The following table contains calculated density, density of states near the Fermi level, formation energy and mean nearest-neighbour distance for 10 crystals of space group P4/mmm. The calculations were done with PBE in VASP.

| crystal | density (g/cm³) | DOS within 0.2 eV of the Fermi level (states/eV per atom) | formation energy (eV/atom) | mean nearest-neighbour distance (Å) |
|---|---|---|---|---|
| Pt6PbSb | 17.9 | 0.551 | -0.0951 | 2.8714 |
| Ba3CaN2O | 4.7 | 0.689 | -0.9199 | 2.5465 |
| Ta2CuPt | 15.9 | 0.907 | -0.1116 | 2.7580 |
| TiCrN2 | 5.7 | 0.347 | -1.0938 | 2.0906 |
| V8CN | 5.8 | 1.298 | -0.3073 | 2.1324 |
| NaHg4As3 | 8.6 | 0.314 | 0.0398 | 2.8206 |
| Zn4Ni5Sn | 8.7 | 0.527 | -0.1836 | 2.5433 |
| In2NiSn | 7.9 | 0.501 | 0.0221 | 2.8627 |
| TaAl5CuW | 7.7 | 0.380 | -0.1555 | 2.6858 |
| CdSnSeS | 5.8 | 0.183 | -0.4183 | 2.8510 |

Crystals with a higher density tend to have a higher formation energy as well, although the trend is not without exceptions. This does not hold for Pt6PbSb and NaHg4As3. Although the density of Pt6PbSb is higher (17.9 g/cm³ compared with 8.6 g/cm³), its formation energy of -0.0951 eV/atom is lower than the 0.0398 eV/atom of NaHg4As3. Averaged over the 3 crystals that contain nitrogen, the density is 5.4 g/cm³. For the remaining crystals, the mean is 10.4 g/cm³. The density ranges from 4.7 g/cm³ for Ba3CaN2O to 17.9 g/cm³ for Pt6PbSb. A similar density does not imply a similar formation energy, as TiCrN2 and CdSnSeS show: their densities are 5.7 g/cm³ and 5.8 g/cm³, their formation energies -1.0938 eV/atom and -0.4183 eV/atom.